This table collects optB88-vdW results for the lattice parameter b, mean nearest-neighbour distance and density of 10 crystals of space group Pm that contain selenium. I performed the calculations with CP2K. The mean atomic mass is taken from the formula of each crystal and does not come from the computations. I stress that calculations of this kind cannot tell whether every crystal here can be synthesised. Some are known only on paper.

| crystal | b (Å) | mean nearest-neighbour distance (Å) | density (g/cm³) | mean atomic mass (u) |
|---|---|---|---|---|
| W4Te5Se3 | 3.496 | 2.694 | 8.8 | 134.2 |
| TaPtTe2Se2 | 3.732 | 2.619 | 8.5 | 131.5 |
| W3MoTe6Se2 | 3.508 | 2.713 | 8.2 | 130.9 |
| Zr3WTe7Se | 3.863 | 2.823 | 6.5 | 119.1 |
| GeSnTeSe | 4.220 | 2.774 | 5.4 | 99.5 |
| Hf3WSe3S5 | 3.479 | 2.540 | 7.0 | 93.0 |
| TiNbTe2Se2 | 3.661 | 2.662 | 5.9 | 92.3 |
| Hf2WMoSe3S5 | 3.384 | 2.503 | 6.8 | 86.2 |
| HfSn3Se3S5 | 3.774 | 2.634 | 5.2 | 77.7 |
| NbMoSe2S2 | 3.359 | 2.517 | 5.6 | 68.5 |

Zr3WTe7Se shows the largest mean nearest-neighbour distance in the table, 2.823 Å, while Hf2WMoSe3S5 shows the smallest, 2.503 Å. As a rule, though not without exceptions, the crystals with a larger lattice parameter b are also those whose mean nearest-neighbour distance is larger. Compare TaPtTe2Se2 and W4Te5Se3. The lattice parameter b of TaPtTe2Se2 is larger (3.732 Å against 3.496 Å), but its mean nearest-neighbour distance is smaller (2.619 Å against 2.694 Å), contrary to the tendency.